Calculations with WC in FLEUR gave the density of states near the Fermi level and Fermi velocity shown here. The set covers 9 crystals that contain cadmium. Relaxation of the structures preceded these runs and used r2SCAN. Mean atomic mass comes from the formula, not from the calculations.

```
crystal           mean atomic mass (u)  DOS within 0.2 eV of the Fermi level (states/eV per atom)  mean Fermi velocity (×10⁵ m/s)
CdAg (CsCl type)                   110                                                        0.3                           15.54
CdAu (CsCl type)                   155                                                        0.2                           15.05
CdAu3 (Fm-3m)                      176                                                        0.3                           13.82
InCd2Pd (F-43m)                    112                                                        0.3                           11.23
Li2InCd (F-43m)                     60                                                        0.3                           10.88
LiCdAuSn (F-43m)                   109                                                        0.3                           10.01
LiCdH2 (P4/mmm)                     30                                                        0.2                            9.03
Cd2SeS (P4/mmm)                     84                                                        0.2                            3.19
CdO (rock salt)                     64                                                        0.2                            2.27
```

A higher mean atomic mass usually goes with a higher Fermi velocity in this table. The trend fails for CdAu3 against CdAg. Mean atomic mass: 176 u and 110 u. Fermi velocity: 13.82 ×10⁵ m/s and 15.54 ×10⁵ m/s. The Fermi velocity of CdAu3 is lower despite the higher mean atomic mass.